A table of density, band gap and lattice parameter a for crystals of space group P3m1 that contain arsenic

Calculations with r2SCAN in the unnamed plane-wave code provide the density, band gap and lattice parameter a of the 7 crystals of space group P3m1 that contain arsenic gathered in the table below. Of the quantities in the table, only the mean atomic mass is not a calculated result, being given by the formula of each crystal.

<table>
<tr><th>crystal</th><th>density (g/cm³)</th><th>band gap (eV)</th><th>mean atomic mass (u)</th><th>a (Å)</th></tr>
<tr><td>AlInAsP</td><td>4.243</td><td>1.340</td><td>61.9</td><td>4.073</td></tr>
<tr><td>GaAlAs2</td><td>4.485</td><td>1.298</td><td>61.6</td><td>4.000</td></tr>
<tr><td>AlInAs2</td><td>4.729</td><td>0.864</td><td>72.9</td><td>4.152</td></tr>
<tr><td>AlInSbAs</td><td>4.864</td><td>0.349</td><td>84.6</td><td>4.331</td></tr>
<tr><td>AlBAs2</td><td>4.289</td><td>0.330</td><td>46.9</td><td>3.675</td></tr>
<tr><td>GaIn5As6</td><td>5.488</td><td>0.000</td><td>91.1</td><td>4.259</td></tr>
<tr><td>GaIn3As4</td><td>5.471</td><td>0.000</td><td>89.2</td><td>4.232</td></tr>
</table>

The lattice parameter a broadly follows the mean atomic mass, so that crystals whose mean atomic mass is higher tend to have a lattice parameter a that is larger too. The tendency does not hold everywhere. Compared with AlInSbAs, GaIn5As6 has the higher mean atomic mass (91.1 u against 84.6 u) but a lattice parameter a that is smaller, 4.259 Å against 4.331 Å. The largest lattice parameter a in the table belongs to AlInSbAs and the smallest to AlBAs2, the two values being 4.331 Å and 3.675 Å.